15 crystals that contain gallium were calculated with TASK in VASP 6.6.1. The table gives their minimum direct gaps. All geometries come from a prior relaxation with r2SCAN. Unlike the other columns, mean atomic mass follows directly from the formula. Some of these crystals exist only on paper, and calculations of this kind do not show which of them can be made.

```
crystal      structure  mean atomic mass (u)  minimum direct gap (eV)
GaIn2Sb3         I-4m2                   111                      0.3
AlGa2In2Sb5      I-4m2                   100                      0.8
Al5GaSb6          P3m1                    78                      1.4
Ga2Se3            Imm2                    75                      2.0
GaIn5AsP5         Pmm2                    73                      1.5
AlGa2InAs4        P3m1                    73                      1.3
AlGa3As3P         Pmm2                    61                      2.0
GaIn5N6           P3m1                    61                      0.7
Al5Ga3As4P4         Cm                    48                      1.0
AlGa4In3N8          Pm                    48                      1.7
InGaZnO4          Imma                    45                      3.3
GaN           P4_2/mnm                    42                      3.0
GaN          NiAs type                    42                      2.9
AlGa4N5          I-4m2                    38                      3.2
Al5GaP6           P3m1                    33                      3.2
```

The minimum direct gap and the mean atomic mass tend to move in opposite directions across the table. Counterexample: Ga2Se3, minimum direct gap 2.0 eV, mean atomic mass 75 u, against Al5Ga3As4P4, minimum direct gap 1.0 eV, mean atomic mass 48 u. The minimum direct gap is larger for Ga2Se3, the mean atomic mass higher.

For the remaining entries the mean minimum direct gap is 2.1 eV, against 0.8 eV for the 3 that contain antimony. Of all entries, InGaZnO4 reaches the largest minimum direct gap (3.3 eV), while GaIn2Sb3 has the smallest (0.3 eV).